Fermi velocity and density of states near the Fermi level computed for crystals with the Heusler structure

The table below lists the Fermi velocity and density of states near the Fermi level of 12 crystals with the Heusler structure, calculated with r2SCAN in GPAW. Structural relaxation had been carried out beforehand using PBEsol. Unlike the other columns, the mean atomic mass is determined by the formula alone and is not a result of the calculations.

```json
[
  {"crystal": "BeCo2Si", "mean Fermi velocity (×10⁵ m/s)": 3.283, "mean atomic mass (u)": 39, "DOS within 0.2 eV of the Fermi level (states/eV per atom)": 0.346},
  {"crystal": "Mn2CrSi", "mean Fermi velocity (×10⁵ m/s)": 2.440, "mean atomic mass (u)": 47, "DOS within 0.2 eV of the Fermi level (states/eV per atom)": 0.593},
  {"crystal": "Mn2MoSi", "mean Fermi velocity (×10⁵ m/s)": 2.368, "mean atomic mass (u)": 58, "DOS within 0.2 eV of the Fermi level (states/eV per atom)": 0.366},
  {"crystal": "Al2RhRu", "mean Fermi velocity (×10⁵ m/s)": 8.858, "mean atomic mass (u)": 64, "DOS within 0.2 eV of the Fermi level (states/eV per atom)": 0.255},
  {"crystal": "MgNi2Sn", "mean Fermi velocity (×10⁵ m/s)": 6.767, "mean atomic mass (u)": 65, "DOS within 0.2 eV of the Fermi level (states/eV per atom)": 0.474},
  {"crystal": "MgInAg2", "mean Fermi velocity (×10⁵ m/s)": 14.665, "mean atomic mass (u)": 89, "DOS within 0.2 eV of the Fermi level (states/eV per atom)": 0.195},
  {"crystal": "LiHfPd2", "mean Fermi velocity (×10⁵ m/s)": 6.339, "mean atomic mass (u)": 100, "DOS within 0.2 eV of the Fermi level (states/eV per atom)": 0.562},
  {"crystal": "YCdAg2", "mean Fermi velocity (×10⁵ m/s)": 5.559, "mean atomic mass (u)": 104, "DOS within 0.2 eV of the Fermi level (states/eV per atom)": 0.620},
  {"crystal": "HfAlPd2", "mean Fermi velocity (×10⁵ m/s)": 4.969, "mean atomic mass (u)": 105, "DOS within 0.2 eV of the Fermi level (states/eV per atom)": 0.552},
  {"crystal": "NbWMo2", "mean Fermi velocity (×10⁵ m/s)": 7.301, "mean atomic mass (u)": 117, "DOS within 0.2 eV of the Fermi level (states/eV per atom)": 0.467},
  {"crystal": "LuTlCu2", "mean Fermi velocity (×10⁵ m/s)": 8.334, "mean atomic mass (u)": 127, "DOS within 0.2 eV of the Fermi level (states/eV per atom)": 0.278},
  {"crystal": "NaAu2Sb", "mean Fermi velocity (×10⁵ m/s)": 8.429, "mean atomic mass (u)": 135, "DOS within 0.2 eV of the Fermi level (states/eV per atom)": 0.271}
]
```

In general, a higher density of states near the Fermi level is accompanied by a lower Fermi velocity. Not all crystals follow this pattern. The density of states near the Fermi level is higher for LiHfPd2 (0.562 states/eV per atom) than for Mn2MoSi (0.366 states/eV per atom), whereas the Fermi velocity of LiHfPd2 (6.339 ×10⁵ m/s) is higher than that of Mn2MoSi (2.368 ×10⁵ m/s). Those 3 crystals that contain silicon show a mean Fermi velocity of 2.697 ×10⁵ m/s, whereas the others show 7.913 ×10⁵ m/s.